For 9 crystals of space group I-42m that contain selenium, we calculated the density and lattice parameter a with PET-OMat-S, using UPET. The results are collected in the table that follows.

```
crystal,density (g/cm³),a (Å)
Zn2AlCuSe4,4.873,5.6932
Mn2GaAgSe4,4.891,5.9877
MgCu2SnSe4,4.928,5.8436
In2CdSe4,5.165,5.8968
Zn2InCuSe4,5.300,5.8036
CdAg2SnSe4,5.472,6.0896
Ag3AsSe4,5.513,6.0544
CdCu2SnSe4,5.524,5.9014
CdAu2SnSe4,6.827,6.1219
```

There is a general tendency in the table for a higher density to go along with a larger lattice parameter a. Compare Zn2InCuSe4 and Mn2GaAgSe4: the density is higher for Zn2InCuSe4 (5.300 g/cm³, against 4.891 g/cm³), while the lattice parameter a is smaller (5.8036 Å, against 5.9877 Å). CdCu2SnSe4 and CdAg2SnSe4 also go against the trend. Although CdCu2SnSe4 has the higher density of the two (5.524 g/cm³ versus 5.472 g/cm³), the lattice parameter a of CdCu2SnSe4 is smaller: 5.9014 Å, compared with 6.0896 Å for CdAg2SnSe4. Along CdCu2SnSe4 5.9014 Å, CdAg2SnSe4 6.0896 Å, CdAu2SnSe4 6.1219 Å, which differ only in one element taken from successive rows of the same group, the lattice parameter a increases throughout. No crystal here exceeds CdAu2SnSe4 in lattice parameter a, which reaches 6.1219 Å, and none falls below Zn2AlCuSe4, at 5.6932 Å.